### Table of mean nearest-neighbour distance and density: crystals of space group P3m1

For this table we calculated the mean nearest-neighbour distance and density of 12 crystals of space group P3m1, using GFN1-xTB as implemented in tblite.

\begin{tabular}{lrr}
\hline
crystal & mean nearest-neighbour distance (Å) & density (g/cm³) \\
\hline
W2Mo2Se7S & 2.53 & 8.3 \\
Al2Ga4As3P3 & 2.43 & 4.0 \\
Al6GaBAs8 & 2.35 & 4.2 \\
NbSi4C5 & 1.94 & 3.7 \\
Si2GeSn & 2.45 & 4.1 \\
GeSn5 & 2.71 & 5.7 \\
GaIn5As5P & 2.58 & 5.4 \\
SiGe3 & 2.48 & 4.3 \\
Si20Sn3C & 2.34 & 3.0 \\
Al3In3AsP5 & 2.46 & 3.8 \\
Ge11Pb & 2.52 & 5.4 \\
AlIn5AsP5 & 2.53 & 4.5 \\
\hline
\end{tabular}

On the whole, density and mean nearest-neighbour distance rise together here: a higher density usually comes with a larger mean nearest-neighbour distance. One exception is Al6GaBAs8. Its density is higher than that of Al3In3AsP5 (4.2 g/cm³ against 3.8 g/cm³), yet its mean nearest-neighbour distance is smaller (2.35 Å against 2.46 Å).

The calculations do not tell us which of these crystals can be made, and a few of them have only been studied on paper.